## Calculated density and lattice parameter a for crystals with the zinc-blende structure

Calculated values only: density and lattice parameter a of 14 crystals with the zinc-blende structure, obtained with VASP 6.6.1 at the LDA level. No calculation lies behind the mean atomic mass. It is fixed by the composition in the formula.

```
crystal  mean atomic mass (u)  density (g/cm³)  a (Å)
LaBi                      174             6.12  7.229
LaN                        76             6.09  5.504
CrN                        33             5.64  4.267
ZrCu                       77             5.58  5.688
AgCl                       72             4.94  5.776
MgTe                       76             3.91  6.367
BaS                        85             3.42  6.906
SiC                        20             3.28  4.331
RbBr                       83             2.64  7.462
KBr                        60             2.18  7.132
LiCl                       21             1.87  5.318
NaCl                       29             1.77  6.029
KCl                        37             1.58  6.791
NaH                        12             1.23  5.068
```

In general, lattice parameter a and mean atomic mass go up together here, with a few departures. Compare KBr with ZrCu. The lattice parameter a of KBr is 7.132 Å, that of ZrCu 5.688 Å, and yet the mean atomic mass of KBr (60 u) is lower than that of ZrCu (77 u). KCl is a further exception: its lattice parameter a of 6.791 Å is larger than the 5.504 Å of LaN, yet its mean atomic mass, 37 u, is lower than that of LaN (76 u). Compare LaBi and KBr. Their lattice parameters a almost match (7.229 Å, 7.132 Å), while their mean atomic masses differ clearly (174 u, 60 u).

Usually LDA underestimates volumes a little, so the densities are a little high.